We ran PBEsol calculations in VASP 6.6.1 for 9 crystals that contain cerium. The table shows the resulting density, maximum atomic spin moment and mean nearest-neighbour distance. The column for mean atomic mass comes from the formula alone.

| crystal | density (g/cm³) | max. spin moment of an atom (μB) | mean nearest-neighbour distance (Å) | mean atomic mass (u) |
|---|---|---|---|---|
| LaCeSb2Te2 (P4mm) | 7.4 | 0.58 | 3.15 | 130 |
| LaCeAu2Bi2Sb2 (Pmm2) | 10.9 | 0.39 | 3.05 | 167 |
| CeIn3Ag2Rh (P-4m2) | 8.7 | 0.62 | 2.79 | 115 |
| CeAlGe (I4_1md) | 6.2 | 0.75 | 2.69 | 80 |
| CeAg2P2 (P4/nmm) | 7.3 | 0.83 | 2.58 | 84 |
| CeAg2Si2 (I4/mmm) | 7.5 | 0.56 | 2.58 | 82 |
| CeZnSbO (P4/nmm) | 7.3 | 0.86 | 2.53 | 86 |
| Ce4Se3O4 (Amm2) | 7.1 | 0.65 | 2.46 | 78 |
| CeAsO4 (I4_1/a) | 6.1 | 0.90 | 1.85 | 47 |

The maximum atomic spin moment ranges from 0.39 μB for LaCeAu2Bi2Sb2 to 0.90 μB for CeAsO4. On the whole, the density is lower in crystals whose maximum atomic spin moment is larger. An example against the trend: CeZnSbO has a maximum atomic spin moment of 0.86 μB, CeAlGe one of 0.75 μB. The density of CeZnSbO is 7.3 g/cm³, which is higher than 6.2 g/cm³ for CeAlGe. Among the entries, 3 contain oxygen. Their maximum atomic spin moment averages 0.80 μB, while the other crystals average 0.62 μB.